### Table of formation energy and mean nearest-neighbour distance for crystals of three elements

The table holds calculated formation energy and mean nearest-neighbour distance. It covers 16 crystals of three elements. The calculations used PBEsol in GPAW. The mean atomic mass is not a calculated result. It follows from the formula.

| crystal | structure | formation energy (eV/atom) | mean nearest-neighbour distance (Å) | mean atomic mass (u) |
|---|---|---|---|---|
| LiCdHg6 | P4/mmm | -0.13 | 3.09 | 165.4 |
| Hf4CuAg | C2/m | -0.14 | 2.87 | 147.6 |
| MgIn2Te4 | I-4 | -0.43 | 2.80 | 109.2 |
| PdWSi | P-62m | -0.23 | 2.42 | 106.1 |
| HfSiGe2 | P-4m2 | 0.41 | 2.47 | 88.0 |
| TiSn3Se8 | R-3m | -0.49 | 2.63 | 86.3 |
| Ga2InAs3 | C222_1 | -0.27 | 2.49 | 79.8 |
| Nb2SnC | P6_3/mmc | -0.55 | 2.38 | 79.1 |
| In2Cu9Sn | P-3m1 | 0.00 | 2.68 | 76.7 |
| MgGaCd | I-4m2 | 0.15 | 2.82 | 68.8 |
| HfCrN2 | P-6m2 | -0.92 | 2.11 | 64.6 |
| RbLiGe2 | Imm2 | 0.18 | 2.69 | 59.4 |
| TiAl6Ni | C2/m | -0.27 | 2.62 | 33.6 |
| SnCO4 | Cc | -1.25 | 1.49 | 32.5 |
| CrAl2B2 | Imm2 | 0.09 | 1.96 | 25.5 |
| Al6PN5 | P3m1 | -1.13 | 1.94 | 21.9 |

In most cases a higher mean atomic mass goes with a larger mean nearest-neighbour distance. This is a tendency, not a law. Compare PdWSi and MgGaCd. The mean atomic mass of PdWSi is higher: 106.1 u against 68.8 u. But its mean nearest-neighbour distance is smaller: 2.42 Å against 2.82 Å.